A look at density, formation energy and volume per atom across crystals that contain silicon

We calculated density, formation energy and volume per atom for 7 crystals that contain silicon with LDA, using VASP, and put the results in the table below.

```
crystal           density (g/cm³)  formation energy (eV/atom)  volume per atom (Å³)
Si6GeC5 (P3m1)                3.5                       -0.05                 11.96
CoWSi (P3_112)               12.0                       -0.17                 12.45
RuSi (rock salt)              7.6                        0.03                 14.03
PdPt2Si3 (P4mm)              11.4                       -0.64                 14.08
HfWSi4 (F222)                 9.2                       -0.46                 14.33
NiPt2Si6 (P-3m1)              7.7                       -0.46                 14.88
PdPtSi (I-4m2)               12.2                       -0.72                 14.94
```

PdPtSi has the largest volume per atom here, 14.94 Å³. At the other end is Si6GeC5, with 11.96 Å³. Formation energy and volume per atom mostly pull in opposite directions in this table. It doesn't hold for NiPt2Si6 compared with PdPt2Si3. Its formation energy is higher (-0.46 eV/atom against -0.64 eV/atom), yet its volume per atom, at 14.88 Å³, is larger than that of PdPt2Si3, at 14.08 Å³. The 3 crystals that contain platinum have a mean volume per atom of 14.63 Å³, the rest 13.19 Å³.